Mean nearest-neighbour distance, density and formation energy of crystals of space group R-3m that contain arsenic

This table covers 14 crystals of space group R-3m that contain arsenic. For each crystal it gives the mean nearest-neighbour distance, density and formation energy. The values come from calculations with PET-MAD-S 1.6, run in UPET.

| crystal | mean nearest-neighbour distance (Å) | density (g/cm³) | formation energy (eV/atom) |
|---|---|---|---|
| NaAsF4 | 2.16 | 3.8 | -2.300 |
| Ca2AsF | 2.79 | 3.3 | -2.211 |
| SrZrAs2 | 2.86 | 5.5 | -1.391 |
| SrSn2As2 | 2.87 | 5.6 | -0.618 |
| K4HgAs2 | 2.99 | 3.2 | -0.578 |
| MgAl2As2 | 2.57 | 3.5 | -0.459 |
| MgIn2As2 | 2.72 | 5.4 | -0.420 |
| AgAsSe2 | 2.76 | 6.6 | -0.084 |
| Zn6As3P | 2.47 | 5.5 | -0.067 |
| Sn4As3 | 2.81 | 6.5 | -0.050 |
| Cd6As3P | 2.70 | 6.1 | 0.015 |
| Ag4AsBr | 2.66 | 7.2 | 0.019 |
| Zn6Bi3As | 2.62 | 7.2 | 0.157 |
| Hg6As3P | 2.72 | 9.2 | 0.402 |

No crystal in the table has a density above that of Hg6As3P, which is 9.2 g/cm³. None has a density below that of K4HgAs2, which is 3.2 g/cm³. Where the formation energy is higher, the density is usually higher too. K4HgAs2 and NaAsF4 go against this tendency. The formation energy of K4HgAs2 is higher, at -0.578 eV/atom against -2.300 eV/atom. Yet its density is lower, at 3.2 g/cm³ against 3.8 g/cm³. In the series Zn6As3P 5.5 g/cm³, Cd6As3P 6.1 g/cm³, Hg6As3P 9.2 g/cm³, one element is replaced by the next one down its group. The density increases with each step.